# How crystals of space group R-3m that contain tellurium differ in density of states near the Fermi level and lattice parameter c

None of the values below were measured. The density of states near the Fermi level and lattice parameter c of these 6 crystals of space group R-3m that contain tellurium were calculated with PBE+D3(BJ) in GPAW.

```
crystal   DOS within 0.2 eV of the Fermi level (states/eV per atom)   c (Å)
TaTe2                                                          0.64  20.500
PtTe                                                           0.48  19.572
Ga2Te2Se                                                       0.39  26.664
In2Te2S                                                        0.36  28.400
Ga2Te3                                                         0.33  26.988
In2Te3                                                         0.27  28.191
```

TaTe2 tops the list for density of states near the Fermi level with 0.64 states/eV per atom, while In2Te3 comes last with 0.27 states/eV per atom. Where the density of states near the Fermi level is higher, the lattice parameter c is mostly smaller. TaTe2 and PtTe go against this tendency. TaTe2 has the higher density of states near the Fermi level (0.64 states/eV per atom against 0.48 states/eV per atom), yet its lattice parameter c is larger than that of PtTe: 20.500 Å compared with 19.572 Å.